The table below lists the band gaps of 13 crystals that contain oxygen, as calculated with PBE in FLEUR. The geometries were taken from an earlier relaxation with r2SCAN. The values of the mean atomic mass follow directly from the chemical formula and are not calculated results.

| crystal | mean atomic mass (u) | band gap (eV) |
|---|---|---|
| LuNbO4 (P-4m2) | 55 | 1.45 |
| Sr2ScNbO6 (P4/mmm) | 41 | 0.84 |
| ZrTi3O8 (Immm) | 30 | 1.99 |
| MgTi2O4 (spinel) | 26 | 0.00 |
| Ag2O3 (Pn-3m) | 53 | 0.00 |
| InCu7O4 (C2/m) | 52 | 0.39 |
| NaNbO3 (R3m) | 33 | 2.45 |
| ScInO3 (cubic perovskite) | 42 | 0.00 |
| SrHf2PbO6 (P4/mmm) | 75 | 3.30 |
| In2O3 (P2_1/m) | 56 | 0.47 |
| CaZnO2 (R3m) | 34 | 1.63 |
| MgZnO2 (R3m) | 30 | 1.73 |
| NbCuO3 (R-3c) | 41 | 0.34 |

The values of the mean atomic mass and of the band gap show no evident relation to each other in this table. The mean band gap is 0.29 eV among the 3 crystals that contain indium and 1.37 eV among those that do not.